# Computed elastic constant C12, density, elastic constant C13 and mean nearest-neighbour distance of crystals that contain silver

For each of 11 crystals that contain silver, the table gives the elastic constant C12, density, elastic constant C13 and mean nearest-neighbour distance as calculated with SevenNet-l3i5 in SevenNet.

```
crystal,C12 (GPa),density (g/cm³),C13 (GPa),mean nearest-neighbour distance (Å)
ScAgF4 (R-3m),72.63,4.574,50,2.18
InAgTeS (R3m),46.80,6.618,40,2.81
InAg9SnSb (P4mm),68.82,9.385,68,3.00
InAg2BS4 (I-4),58.51,4.680,56,2.19
Ag3W (I4/mmm),141.69,12.075,122,2.89
ErYAg6 (R-3m),64.68,9.003,61,2.98
Li3AgH4F8 (R-3m),25.45,2.834,31,1.41
YTaCu8Ag2 (R3m),109.59,9.595,99,2.57
InAgO (P4/mmm),38.67,7.605,45,2.33
LaTa2AgO7 (P4/mmm),7.57,7.141,55,2.12
CoCu2Ag (R3m),108.48,9.137,86,2.56
```

In this set, Ag3W has the highest elastic constant C12 and LaTa2AgO7 the lowest elastic constant C12, with values of 141.69 GPa and 7.57 GPa. The elastic constant C12 and the elastic constant C13 tend to move together in this set: crystals with a higher elastic constant C12 usually have a higher elastic constant C13. The tendency does not hold for InAgTeS and LaTa2AgO7. With 46.80 GPa against 7.57 GPa, InAgTeS has the higher elastic constant C12, but its elastic constant C13, 40 GPa, is lower than that of LaTa2AgO7, 55 GPa.